## Calculated maximum zone-centre phonon frequency without LO shift, minimum optical phonon frequency and formation energy of crystals that contain copper

For 6 crystals that contain copper, I calculated the maximum zone-centre phonon frequency without LO shift, minimum optical phonon frequency and formation energy with PW91 in VASP. The results are in the table below.

```
crystal              max. phonon at Γ, no LO shift (cm⁻¹)  min. optical phonon at Γ (cm⁻¹)  formation energy (eV/atom)
AlCu2Ru (Heusler)                                   258.1                           176.72                      -0.023
KCuO (half-Heusler)                                 273.0                          -105.63                      -0.204
Al2CuRu (P4/mmm)                                    394.8                           131.48                      -0.511
AlCu2Pt (Heusler)                                   238.4                           149.46                      -0.349
Ti2CuRu (P4/mmm)                                    305.7                           135.52                      -0.386
Nb2CuRu (P4/mmm)                                    205.9                           112.22                      -0.003
```

Crystals with a higher maximum zone-centre phonon frequency without LO shift tend, on the whole, to have a lower formation energy. This does not hold for AlCu2Ru and AlCu2Pt. The maximum zone-centre phonon frequency without LO shift of AlCu2Ru is higher, at 258.1 cm⁻¹ against 238.4 cm⁻¹, but its formation energy is higher, at -0.023 eV/atom against -0.349 eV/atom. The highest formation energy belongs to Nb2CuRu (-0.003 eV/atom), and the lowest formation energy to Al2CuRu (-0.511 eV/atom). I should point out that a negative phonon frequency in the table stands for an imaginary one, and that its presence shows the structure is not stable in the form considered.